# Table of maximum shift of a host atom and outward shift of the neighbours for oxygen vacancies

The table lists the maximum shift of a host atom and outward shift of the neighbours of 11 oxygen vacancies, calculated with MACE-MPA-0 in MACE.

| crystal | crystal structure | defect | max. shift of a host atom (Å) | mean outward shift of neighbours (Å) |
|---|---|---|---|---|
| MgZnO2 | Pmc2_1 | O vacancy (site 1 of 2), cell of 31 atoms | 0.33 | -0.2 |
| NaVO2 | R-3m | O vacancy, +1.5% biaxial strain in the (001) plane, cell of 35 atoms | 0.11 | 0.0 |
| Mg5ZnO6 | Cm | O vacancy (site 2 of 6), cell of 35 atoms | 0.07 | 0.0 |
| MgO | I4/mmm | O vacancy, −1.2% biaxial strain in the (001) plane, cell of 31 atoms | 0.01 | 0.0 |
| YTaO4 | P2/c | O vacancy (4-fold site), cell of 23 atoms | 0.10 | 0.0 |
| K2TaNbO6 | Pm | O vacancy (site 1 of 5), cell of 29 atoms | 0.15 | 0.1 |
| ScAlO3 | R3c | O vacancy, cell of 69 atoms | 0.26 | 0.2 |
| W3MoO12 | Pmm2 | O vacancy (site 1 of 5), cell of 31 atoms | 0.25 | 0.2 |
| SiSn3O8 | C2/m | O vacancy (next to 1 Si), cell of 35 atoms | 0.38 | 0.3 |
| Fe2SbAsO6 | R3m | O vacancy (2-fold site), cell of 29 atoms | 0.87 | 0.4 |
| K2MoO4 | spinel | O vacancy, cell of 27 atoms | 0.50 | 0.5 |

As a tendency, the outward shift of the neighbours is larger for the crystals with a larger maximum shift of a host atom. The O vacancy in MgZnO2 does not follow this tendency: its maximum shift of a host atom is larger than that of the O vacancy in K2TaNbO6 (0.33 Å compared with 0.15 Å), yet its outward shift of the neighbours is smaller (-0.2 Å compared with 0.1 Å). The maximum shift of a host atom ranges from 0.01 Å for the O vacancy in MgO to 0.87 Å for the O vacancy in Fe2SbAsO6.